**Crystals with the rutile structure compared by minimum direct gap, birefringence and lattice parameter a**

I run PBE calculations in VASP for 8 crystals with the rutile structure, and the table shows the resulting minimum direct gap, birefringence and lattice parameter a. The mean atomic mass is taken from the formula, not from the calculations.

| crystal | minimum direct gap (eV) | mean atomic mass (u) | birefringence, extraordinary less ordinary index | a (Å) |
|---|---|---|---|---|
| ZnCl2 | 2.98 | 45 | 0.07 | 6.20 |
| CaCl2 | 5.34 | 37 | 0.03 | 6.46 |
| MgH2 | 4.56 | 9 | 0.01 | 4.51 |
| MgF2 | 6.85 | 21 | 0.01 | 4.68 |
| PbCl2 | 3.23 | 93 | 0.05 | 6.81 |
| ZnF2 | 3.46 | 34 | 0.03 | 4.80 |
| CdF2 | 2.88 | 50 | 0.04 | 5.21 |
| CaF2 | 6.73 | 26 | 0.03 | 5.24 |

Of the crystals in the table, 3 contain chlorine. Their mean birefringence is 0.05, against 0.02 for the others. I see a tendency for the birefringence to be higher in crystals whose mean atomic mass is higher. Against this tendency, PbCl2 has a higher mean atomic mass than ZnCl2 (93 u against 45 u) and yet a lower birefringence (0.05 against 0.07).